Below are 9 films with (010) faces that contain cobalt. Their surface energy and mean nearest-neighbour distance were calculated with SevenNet-l3i5. The program was SevenNet.

| crystal | crystal structure | film | surface energy (J/m²) | mean nearest-neighbour distance (Å) |
|---|---|---|---|---|
| CoNiGe2(010) | Pmn2_1 | 15.9 Å | 1.5 | 2.36 |
| Na2GaCoO4(010) | C2/m | 5.9 Å | 0.7 | 1.99 |
| CoAs(010) | Pnma | 3.5 Å | 0.7 | 2.32 |
| Al3Co2Ag2(010) | Cm | 4.3 Å | 1.6 | 2.42 |
| Co4SiGe3(010) | Cm | 7.3 Å | 1.3 | 2.29 |
| FeCo(010) | Cmmm | 4.0 Å | 2.4 | 2.27 |
| Al3CoNiCu(010) | Amm2 | 4.1 Å | 1.4 | 2.45 |
| CoAs2(010) | P2_1/c | 11.6 Å | 1.0 | 2.31 |
| MnCoP(010) | Pnma | 6.8 Å | 2.0 | 2.25 |

Compare the mean nearest-neighbour distance with the surface energy. No clear pattern appears.